Below are distance to the site's neighbours, substitution energy, change in volume per atom and density of states near the Fermi level of 6 point defects in crystals that contain tellurium. We calculated them with GPAW at the PBE+D3(BJ) level.

```
crystal     crystal structure                      defect  mean distance to neighbours (Å)  substitution energy (eV)  change in volume (%)  DOS within 0.4 eV of the Fermi level (states/eV per atom)
NbWTe2Se2               P-6m2  Sb-doped, cell of 24 atoms                           2.9539                     2.742                 2.940                                                      0.623
Ga3InTe4                 P3m1  Sn-doped, cell of 32 atoms                           2.8341                     0.698                −0.001                                                      0.109
Nb4TeSe7                 P3m1  Sb-doped, cell of 36 atoms                           2.8063                     3.351                 2.233                                                      0.685
ZrHfTe3Se                P3m1  Br-doped, cell of 36 atoms                           2.7981                    −0.866                 0.029                                                      0.301
PdPtTe2S2                  Pm  Br-doped, cell of 24 atoms                           2.6067                     0.189                 0.625                                                      0.347
HfTaTe2Se2                 Pm   S-doped, cell of 24 atoms                           2.5069                    −0.530                −0.553                                                      0.446
```

Sb-doped NbWTe2Se2 has the largest distance to the site's neighbours here (2.9539 Å). S-doped HfTaTe2Se2 has the smallest (2.5069 Å). The substitution energy tends to follow the distance to the site's neighbours. Higher values of one mostly come with higher values of the other. Sb-doped NbWTe2Se2 breaks the pattern when set beside Sb-doped Nb4TeSe7. Its distance to the site's neighbours is larger (2.9539 Å against 2.8063 Å). Its substitution energy, however, is lower (2.742 eV against 3.351 eV). The distance to the site's neighbours of Sb-doped Nb4TeSe7 (2.8063 Å) is close to that of Br-doped ZrHfTe3Se (2.7981 Å). The substitution energy, however, is 3.351 eV for Sb-doped Nb4TeSe7 and −0.866 eV for Br-doped ZrHfTe3Se.